We calculated the volume per atom, formation energy and band gap for 7 crystals that contain arsenic and collected the results in the table below. The method was SG4, and the program was VASP 6.6.1. We did not calculate the mean atomic mass. It came straight from the formula of each crystal.

| crystal | volume per atom (Å³) | formation energy (eV/atom) | mean atomic mass (u) | band gap (eV) |
|---|---|---|---|---|
| AlAs (Cmcm) | 17.9 | -0.222 | 51 | 0.000 |
| AlTlAsP (R3m) | 24.7 | -0.064 | 84 | 0.208 |
| Bi3As5Te6 (Pm) | 27.7 | -0.033 | 126 | 0.000 |
| MgGeAs2 (I-42d) | 24.5 | -0.185 | 62 | 0.711 |
| MgGeSbAs (P-4) | 27.0 | -0.072 | 73 | 0.433 |
| Ga2SbAs (R3m) | 25.5 | -0.142 | 84 | 0.000 |
| Al4GaAs3P2 (I-4m2) | 21.7 | -0.379 | 46 | 1.264 |

Of all the crystals, Bi3As5Te6 had the highest formation energy (-0.033 eV/atom), while Al4GaAs3P2 had the lowest (-0.379 eV/atom). When we sorted the crystals by formation energy, the mean atomic mass mostly rose along with it: where the formation energy was higher, the mean atomic mass was usually higher too. Not all crystals followed this. Compared with Ga2SbAs, MgGeSbAs had a higher formation energy, -0.072 eV/atom against -0.142 eV/atom, and still a lower mean atomic mass, 73 u against 84 u. The 3 crystals that contain aluminium had a mean formation energy of -0.222 eV/atom. For the other crystals the mean was -0.108 eV/atom.